For 11 crystals that contain selenium, I ran PBE calculations in GPAW 26.7.0 and collected the maximum zone-centre phonon frequency without LO shift, minimum optical phonon frequency and volume per atom in the table below.

```
crystal             max. phonon at Γ, no LO shift (cm⁻¹)  min. optical phonon at Γ (cm⁻¹)  volume per atom (Å³)
Hf2Si2SeS (P4mm)                                   342.7                             94.3                 17.63
LiPSe2 (C2/m)                                      385.1                             51.2                 21.81
Ga2SeS2 (Imm2)                                     330.6                             43.6                 23.98
GaAgSe2 (I-42d)                                    232.3                             26.1                 25.82
CdHgTeSe (P3m1)                                    149.9                             25.1                 33.20
Cd2HgTe2Se (P3m1)                                  155.9                             22.8                 34.04
GaInTeSe (C2)                                      228.8                            −37.5                 30.08
Pb2SeS (Pmmn)                                      177.9                            −40.4                 28.47
ZrHfSe4 (P-4m2)                                    225.4                            −47.3                 24.06
BaAu2Se2 (I4/mmm)                                  139.2                            −62.5                 25.14
ScTaPb2Se6 (Fm-3m)                                 273.2                           −116.8                 27.10
```

Cd2HgTe2Se has the largest volume per atom in the table at 34.04 Å³, and Hf2Si2SeS the smallest volume per atom at 17.63 Å³. The maximum zone-centre phonon frequency without LO shift and the volume per atom tend to move in opposite directions in this table. Compare GaInTeSe with BaAu2Se2: at 228.8 cm⁻¹ against 139.2 cm⁻¹, the maximum zone-centre phonon frequency without LO shift of GaInTeSe is higher, while its volume per atom of 30.08 Å³ is larger than the 25.14 Å³ of BaAu2Se2. The trend also fails for ScTaPb2Se6 and ZrHfSe4. For ScTaPb2Se6 the maximum zone-centre phonon frequency without LO shift is 273.2 cm⁻¹, against 225.4 cm⁻¹ for ZrHfSe4, so its maximum zone-centre phonon frequency without LO shift is higher. Its volume per atom, however, is larger: 27.10 Å³ compared with 24.06 Å³. The 3 crystals that contain tellurium have a mean volume per atom of 32.44 Å³, against 24.25 Å³ for the rest. With PBE, volumes are usually slightly overestimated compared with measurements, so densities are slightly too low. Negative entries in this table are imaginary frequencies written with a minus sign. Their presence shows that the structure is not stable as given.